## A table of density of states near the Fermi level and Fermi velocity for crystals of space group P3m1

The density of states near the Fermi level and Fermi velocity shown for these 7 crystals of space group P3m1 are calculated values, obtained with r2SCAN in VASP 6.6.1. These calculations start from structures that had already been relaxed with PBEsol. Unlike the other columns, the mean atomic mass comes straight from the formula rather than from the calculations.

```
crystal  DOS within 0.2 eV of the Fermi level (states/eV per atom)  mean Fermi velocity (×10⁵ m/s)  mean atomic mass (u)
MnSnBiN                                                      0.363                             5.5                  99.2
CdCuS2                                                       0.525                             3.7                  60.0
BSbN2                                                        0.221                             4.6                  40.1
MnCrAsP                                                      0.488                             3.9                  53.2
CoNiSbI                                                      0.649                             3.3                  91.6
NbCrN2                                                       0.425                             3.9                  43.2
Ge3C                                                         0.165                             4.7                  57.5
```

Where the Fermi velocity is higher, the density of states near the Fermi level is usually lower. MnSnBiN and BSbN2 do not fit the pattern. The Fermi velocity of MnSnBiN, 5.5 ×10⁵ m/s, is higher than that of BSbN2, 4.6 ×10⁵ m/s, but its density of states near the Fermi level is higher: 0.363 states/eV per atom versus 0.221 states/eV per atom. At the top stands CoNiSbI, whose density of states near the Fermi level of 0.649 states/eV per atom is the highest in the table. At the other end lies Ge3C, at 0.165 states/eV per atom.